# Minimum direct gap, mean nearest-neighbour distance and density of crystals that contain strontium

This table holds the minimum direct gap, mean nearest-neighbour distance and density of 6 crystals that contain strontium. The numbers come from PBEsol calculations run in VASP 6.6.1. The mean atomic mass does not come from the calculations. You can get it from the formula alone.

```
crystal,minimum direct gap (eV),mean atomic mass (u),mean nearest-neighbour distance (Å),density (g/cm³)
CsSrCl3 (cubic perovskite),5.14,65.4,3.04,3.07
SrCrO4 (I4_1/amd),2.38,33.9,1.79,3.69
SrCaZrTiO6 (F-43m),2.43,36.3,2.13,4.74
Sr2Ga2HgO6 (R-3m),0.60,55.6,1.95,5.65
Sr2VGaO6 (Fm-3m),1.53,39.2,2.05,5.74
SrCaPb2O6 (I-42m),0.22,63.8,2.23,7.37
```

The density spans from 3.07 g/cm³ for CsSrCl3 to 7.37 g/cm³ for SrCaPb2O6. As a rule, a larger minimum direct gap comes with a lower density. There may be exceptions. Not all crystals follow it. SrCaZrTiO6 has a larger minimum direct gap than SrCrO4, 2.43 eV versus 2.38 eV. Its density, however, is higher: 4.74 g/cm³ versus 3.69 g/cm³.